The table lists Young's modulus, elastic constant C13 and elastic constant C33 for 8 crystals of space group R3m. I calculated all values with rev-vdW-DF2 in VASP 6.6.1.

```
crystal  Young's modulus (GPa)  C13 (GPa)  C33 (GPa)
Ga2TeSe                  39.90         12      29.86
In2TeSe                  32.30         13      30.58
WS2                     102.46         14      46.94
WSe2                     86.35         14      44.61
WSeS                     93.78         15      47.35
ScSbSe3                  57.60         18      51.48
GeSnTeS                  60.62         25      42.20
HgPbS2                   24.79         27      99.14
```

The elastic constant C13 and the Young's modulus show no clear connection here. Of all entries, WS2 has the highest Young's modulus (102.46 GPa) and HgPbS2 the lowest (24.79 GPa). Averaged over the 3 crystals that contain tungsten, the Young's modulus is 94.20 GPa. For the others it is 43.04 GPa.